## Ionisation energy, surface energy and minimum direct gap of films with (11-20) faces

Here we have 10 films with (11-20) faces. For each one, the ionisation energy, surface energy and minimum direct gap were calculated with PBE in GPAW.

```
crystal	crystal structure	film	ionisation energy (eV)	surface energy (J/m²)	minimum direct gap (eV)
In3SbAsN(11-20)	P3m1	6.3 Å	4.8	0.266	0.506
Li3As(11-20)	P6/mmm	11.3 Å	4.0	0.525	1.012
CaCd2As2(11-20)	P-3m1	4.5 Å	4.7	0.541	1.056
GaAs(11-20)	wurtzite	10.2 Å	5.1	0.481	1.128
CsKPtBr3Cl3(11-20)	R3m	7.5 Å	6.6	0.066	1.875
Zn2SeS(11-20)	R3m	5.9 Å	5.9	0.379	2.144
MgZn3Se2S2(11-20)	P3m1	8.0 Å	6.0	0.311	2.331
ZnS(11-20)	wurtzite	7.7 Å	6.2	0.368	2.632
Cs2IF(11-20)	R-3m	7.2 Å	4.9	0.089	3.261
BaSrF4(11-20)	R-3m	4.3 Å	6.9	0.376	5.729
```

Put the ionisation energy next to the minimum direct gap. Where the ionisation energy is higher, the minimum direct gap is mostly larger as well. CsKPtBr3Cl3(11-20) and Cs2IF(11-20) break the pattern. The ionisation energy of CsKPtBr3Cl3(11-20) is higher: 6.6 eV against 4.9 eV. But its minimum direct gap is smaller: 1.875 eV against 3.261 eV. Group the crystals. The 4 that contain arsenic have a mean ionisation energy of 4.7 eV. The remaining ones have a mean of 6.1 eV.